In the following table I have gathered the volume per atom, lattice parameter c, birefringence and electronic permittivity of 6 crystals of space group I4_1/a, which were obtained from PBE calculations carried out in VASP 6.6.1.

```
crystal,volume per atom (Å³),c (Å),"birefringence, extraordinary less ordinary index",electronic relative permittivity
KIO4,18.587,12.971,0.03,2.664
RbIO4,20.583,13.453,0.02,2.569
CaWO4,13.562,11.524,0.02,3.758
CaMoO4,13.492,11.574,0.00,3.877
BaMoO4,17.459,13.000,-0.01,3.454
CaSeO4,12.979,11.888,-0.03,3.312
```

In most cases, the crystals with a larger lattice parameter c are the ones whose electronic permittivity is lower, so the two properties tend to change in opposite directions. Not all crystals fit this pattern, as the case of CaMoO4 and CaWO4 shows: the lattice parameter c of CaMoO4 is larger (11.574 Å against 11.524 Å), while its electronic permittivity is higher (3.877 against 3.758). The mean electronic permittivity of the other crystals is 2.896, while the 3 that contain calcium reach a mean of 3.649. A useful comparison is between KIO4 and BaMoO4: their lattice parameter c is very similar at 12.971 Å and 13.000 Å, while their electronic permittivity is clearly different at 2.664 and 3.454.